# Numerical experiment: density, mean nearest-neighbour distance and formation energy of crystals of two elements

MACE-MPA-0 calculations in MACE 0.3.16 supplied the density, mean nearest-neighbour distance and formation energy of the 10 crystals of two elements in the following table. Only the mean atomic mass is not a computed value. It is given by the formula of each crystal.

```
crystal               density (g/cm³)  mean nearest-neighbour distance (Å)  mean atomic mass (u)  formation energy (eV/atom)
In3Pt2 (P-3m1)                 11.811                                2.756                 146.9                       -0.49
Cd7Pb (P4/mmm)                  8.507                                3.183                 124.3                        0.03
NbTe2 (C2/m)                    6.976                                2.762                 116.0                       -0.51
Zn2Pt (antifluorite)           10.207                                2.582                 108.6                       -0.36
Co2Pd (P-6m2)                   9.841                                2.518                  74.8                        0.08
Co2Pd (CdI2 type)               9.813                                2.497                  74.8                        0.08
Zr3N2 (R-3c)                    6.874                                2.267                  60.3                       -1.46
Fe2Ni3 (I4/mmm)                 8.432                                2.503                  57.6                       -0.05
NbO2 (Pbca)                     6.112                                2.081                  41.6                       -2.56
CrH2 (fluorite)                 5.182                                1.778                  18.0                       -0.02
```

Of the crystals in the table, Cd7Pb has the largest mean nearest-neighbour distance, at 3.183 Å, and CrH2 the smallest, at 1.778 Å. Sorting the table by mean atomic mass shows the mean nearest-neighbour distance increasing for the most part. In3Pt2 and Cd7Pb do not fit the pattern. With 146.9 u, In3Pt2 has a higher mean atomic mass than Cd7Pb with 124.3 u, yet the mean nearest-neighbour distance of In3Pt2 (2.756 Å) is smaller than that of Cd7Pb (3.183 Å).